Calculated gap between filled and empty levels and maximum atomic spin moment of gallium-doped crystals

The table below lists the calculated gap between filled and empty levels and maximum atomic spin moment of 11 gallium-doped crystals. All values were obtained with HSE06 in VASP. The crystal structures used here had been relaxed beforehand with a different method, PBEsol.

<table>
<tr><th>crystal</th><th>crystal structure</th><th>defect</th><th>gap between filled and empty levels (eV)</th><th>max. spin moment of an atom (μB)</th></tr>
<tr><td>HfSiC2</td><td>P3m1</td><td>Ga-doped, cell of 32 atoms</td><td>0.36</td><td>0.208</td></tr>
<tr><td>Si4GeSnN8</td><td>Pm</td><td>Ga-doped, cell of 28 atoms</td><td>0.00</td><td>0.312</td></tr>
<tr><td>Mg2SiGeN4</td><td>P2_1</td><td>Ga-doped, cell of 32 atoms</td><td>0.22</td><td>0.322</td></tr>
<tr><td>MgSiO3</td><td>Cmcm</td><td>Ga-doped, cell of 30 atoms</td><td>0.00</td><td>0.120</td></tr>
<tr><td>CsCSN</td><td>Pnma</td><td>Ga-doped, cell of 32 atoms</td><td>2.29</td><td>0.578</td></tr>
<tr><td>Sc2Ge2O7</td><td>C2/m</td><td>Ga-doped, cell of 33 atoms</td><td>0.09</td><td>0.402</td></tr>
<tr><td>ZrO2</td><td>P4_2/nmc</td><td>Ga-doped, cell of 24 atoms</td><td>0.00</td><td>0.135</td></tr>
<tr><td>SiCO4</td><td>P2_1</td><td>Ga-doped, cell of 24 atoms</td><td>0.60</td><td>0.475</td></tr>
<tr><td>SiGeO4</td><td>C2</td><td>Ga-doped, cell of 36 atoms</td><td>0.47</td><td>0.282</td></tr>
<tr><td>ZnTe</td><td>wurtzite</td><td>Ga-doped, cell of 36 atoms</td><td>0.00</td><td>0.236</td></tr>
<tr><td>LuNbSi2O8</td><td>I-4m2</td><td>Ga-doped, cell of 36 atoms</td><td>0.00</td><td>0.222</td></tr>
</table>

The mean gap between filled and empty levels is 1.08 eV among the 3 crystals that contain carbon and 0.10 eV among the rest. The maximum atomic spin moment and the gap between filled and empty levels largely move together, so a larger maximum atomic spin moment mostly comes with a larger gap between filled and empty levels. The trend does not hold for Ga-doped Si4GeSnN8 and Ga-doped HfSiC2. Although the maximum atomic spin moment of Ga-doped Si4GeSnN8, 0.312 μB, is larger than that of Ga-doped HfSiC2, 0.208 μB, its gap between filled and empty levels is smaller, at 0.00 eV against 0.36 eV.